Each of the 14 films with (11-20) faces in the table was calculated with PBEsol in GPAW 26.7.0, and the rows give the resulting ionisation energy, electron affinity, surface energy and minimum direct gap.

| crystal | crystal structure | film | ionisation energy (eV) | electron affinity (eV) | surface energy (J/m²) | minimum direct gap (eV) |
|---|---|---|---|---|---|---|
| Li2S(11-20) | P6_3/mmc | 5.8 Å | 5.011 | 2.050 | 0.52 | 2.96 |
| K4ZnP2(11-20) | R-3m | 11.2 Å | 2.748 | 2.103 | 0.31 | 0.66 |
| CsRbSnF6(11-20) | P3m1 | 9.3 Å | 8.139 | 3.036 | 0.27 | 5.11 |
| Mg3Se2S(11-20) | P3m1 | 6.2 Å | 5.974 | 3.269 | 0.56 | 2.76 |
| Mg3Te2S(11-20) | P-3m1 | 4.0 Å | 5.112 | 3.413 | 0.41 | 1.70 |
| MgZnSe2(11-20) | R3m | 6.1 Å | 5.832 | 3.564 | 0.47 | 2.27 |
| Mg3Bi2(11-20) | P-3m1 | 4.7 Å | 4.559 | 3.587 | 0.44 | 0.97 |
| Cd2TeSe(11-20) | R3m | 4.5 Å | 5.530 | 3.607 | 0.24 | 1.92 |
| CuAgBrCl(11-20) | P3m1 | 4.0 Å | 5.122 | 3.638 | 0.12 | 1.48 |
| GaInBAs3(11-20) | P3m1 | 3.9 Å | 5.406 | 3.934 | 0.33 | 1.47 |
| SnPbSeS(11-20) | P3m1 | 6.2 Å | 4.860 | 4.155 | 0.39 | 0.88 |
| Ge2SnSe2S(11-20) | P3m1 | 5.9 Å | 4.590 | 4.157 | 0.43 | 0.71 |
| ZnHgS2(11-20) | R3m | 5.9 Å | 5.846 | 4.291 | 0.35 | 1.55 |
| Ga2SbAs(11-20) | P3m1 | 6.2 Å | 5.045 | 4.593 | 0.53 | 0.91 |

Crystals with a higher ionisation energy tend to have a larger minimum direct gap as well. The ionisation energy of ZnHgS2(11-20) is higher than that of Li2S(11-20), 5.846 eV compared with 5.011 eV, and still its minimum direct gap is smaller: 1.55 eV for ZnHgS2(11-20), 2.96 eV for Li2S(11-20). Li2S(11-20) and Ga2SbAs(11-20) sit almost level in ionisation energy (5.011 eV and 5.045 eV), while their minimum direct gap values, 2.96 eV and 0.91 eV, are well apart.